Calculated values of the elastic constant C12, transverse speed of sound and elastic constant C11 are given below for 10 crystals that contain carbon. They were obtained with PET-MAD-S 1.6, using UPET.

| crystal | structure | C12 (GPa) | transverse speed of sound (km/s) | C11 (GPa) |
|---|---|---|---|---|
| Ba2Li2CS | P-6m2 | 29 | 2.29 | 70.5 |
| NbWC | R3m | 166 | 2.59 | 403.4 |
| Nb6CN2 | P312 | 149 | 3.19 | 317.8 |
| NbSi3Ge2C2 | P3m1 | 70 | 3.19 | 172.3 |
| ZrTa4C5 | R-3m | 137 | 3.42 | 440.4 |
| Ta2Nb2MoC5 | R-3m | 155 | 3.49 | 423.0 |
| Ta2Nb3C5 | R-3m | 130 | 3.50 | 398.2 |
| WSiC2 | R3m | 137 | 3.62 | 403.4 |
| Nb2VCN2 | P3m1 | 134 | 5.12 | 512.2 |
| Ti2VC3 | I4/mmm | 156 | 5.78 | 456.7 |

The elastic constant C11 and the transverse speed of sound are broadly related in the same sense, a higher elastic constant C11 usually going with a higher transverse speed of sound. The tendency does not hold for ZrTa4C5 and WSiC2. Here ZrTa4C5 has the higher elastic constant C11 (440.4 GPa, against 403.4 GPa for WSiC2), but its transverse speed of sound, 3.42 km/s, is lower than the 3.62 km/s found for WSiC2. Some of these crystals exist only on paper, and calculations of this kind do not show which of them can be made.